## Computed values of shear modulus and volume per atom for crystals that contain nitrogen

This entry records calculated shear modulus and volume per atom for 6 crystals that contain nitrogen. All values were obtained with LDA as implemented in ABINIT 10.8.3.

```
crystal       structure  shear modulus (GPa)  volume per atom (Å³)
GaAlN2             R-3m                  191                  8.59
ScAlN2             R-3m                  172                  9.47
InAlN2             R-3m                  143                 10.13
LiZnN      half-Heusler                  102                  9.12
ScAl2N3           I-4m2                   72                 11.32
Sr6BiSbN2         Fm-3m                   44                 26.35
```

Crystals with a larger volume per atom tend to have a lower shear modulus. The tendency does not hold for ScAlN2 and LiZnN. Although the volume per atom of ScAlN2 is larger (9.47 Å³, compared with 9.12 Å³), its shear modulus of 172 GPa is higher than the 102 GPa of LiZnN. The largest volume per atom in the table belongs to Sr6BiSbN2, at 26.35 Å³. The smallest belongs to GaAlN2, at 8.59 Å³.